Calculated with PBE in Quantum ESPRESSO, the band gap and surface energy of 7 films with (11-20) faces that contain phosphorus are collected in the table below.

| crystal | crystal structure | film | band gap (eV) | surface energy (J/m²) |
|---|---|---|---|---|
| YInP2(11-20) | R-3m | 6.0 Å | 0.00 | 0.99 |
| Mg2PCl(11-20) | P3m1 | 4.0 Å | 1.83 | 0.46 |
| CdSnSbP(11-20) | R3m | 4.4 Å | 0.93 | 0.36 |
| Al4P2S3(11-20) | P-6m2 | 11.3 Å | 0.00 | 0.54 |
| B2PN(11-20) | P3m1 | 8.7 Å | 0.86 | -0.17 |
| Zr2Co2SbP(11-20) | R3m | 6.3 Å | 0.00 | 1.75 |
| Al2AsP(11-20) | R3m | 6.0 Å | 0.36 | 0.83 |

Of all entries, Zr2Co2SbP(11-20) shows the highest surface energy and B2PN(11-20) the lowest, with 1.75 J/m² and -0.17 J/m² respectively. Crystals with a larger band gap mostly have a lower surface energy. Compare Mg2PCl(11-20) and B2PN(11-20). Although the band gap of Mg2PCl(11-20) is larger (1.83 eV against 0.86 eV), its surface energy (0.46 J/m²) is higher than the -0.17 J/m² of B2PN(11-20).